Table: densities of states near the Fermi level of crystals of space group Immm

We look at 9 crystals of space group Immm. Their densities of states near the Fermi level were calculated with PBEsol. The code was VASP. Geometry: relaxed with PBE before the calculations shown here. Mean atomic mass comes from the formula alone. No calculation is needed.

```
crystal,mean atomic mass (u),DOS within 0.2 eV of the Fermi level (states/eV per atom)
Zr2VCN2,45.6,0.5
TaNb2P3,76.6,0.7
Ti2CrN3,31.6,0.4
Ti2TaC3,52.1,0.3
TaNb2N3,68.1,0.5
FeW2B2,89.0,0.6
Sc2AlAs3,56.9,0.2
AlCo3,50.9,1.1
ZrNb2O6,41.4,1.0
```

There is no clear link between mean atomic mass and density of states near the Fermi level in these data. The highest density of states near the Fermi level in the table belongs to AlCo3. The lowest belongs to Sc2AlAs3.